This table contains calculated volume per atom, density of states near the Fermi level and maximum zone-centre phonon frequency without LO shift for 13 crystals of two elements. Method: PBEsol. Code: unnamed code.

| crystal | structure | volume per atom (Å³) | DOS within 0.2 eV of the Fermi level (states/eV per atom) | max. phonon at Γ, no LO shift (cm⁻¹) |
|---|---|---|---|---|
| ThAu | Cmcm | 25.12 | 1.0 | 133.5 |
| TaNb2 | I4/mmm | 17.56 | 1.4 | 197.3 |
| Al7In | P4/mmm | 17.38 | 0.4 | 297.0 |
| Al7Cd | P4/mmm | 17.00 | 0.4 | 303.7 |
| Al7Ag | Cmmm | 16.28 | 0.3 | 324.2 |
| AlAg3 | Cu3Au type | 16.23 | 0.3 | 205.5 |
| Al7Ag | Fm-3m | 16.21 | 0.3 | 330.5 |
| ZnAl7 | P4/mmm | 15.98 | 0.4 | 323.5 |
| Ag3Rh | P-6m2 | 15.77 | 0.7 | 202.8 |
| SrCu5 | P6/mmm | 15.32 | 0.5 | 256.1 |
| TaIr5 | C2/m | 14.51 | 0.9 | 179.1 |
| MnO | wurtzite | 13.25 | 0.2 | 415.3 |
| Ni2Pt | I4/mmm | 12.09 | 1.6 | 264.0 |

A higher maximum zone-centre phonon frequency without LO shift mostly goes with a lower density of states near the Fermi level in these crystals. Counter to this, Al7In combines a higher maximum zone-centre phonon frequency without LO shift than AlAg3 (297.0 cm⁻¹ against 205.5 cm⁻¹) with a higher density of states near the Fermi level (0.4 states/eV per atom against 0.3 states/eV per atom). The density of states near the Fermi level is highest for Ni2Pt and lowest for MnO, at 1.6 states/eV per atom and 0.2 states/eV per atom respectively. For the 6 members that contain aluminium, the mean density of states near the Fermi level is 0.3 states/eV per atom. For all other members it is 0.9 states/eV per atom.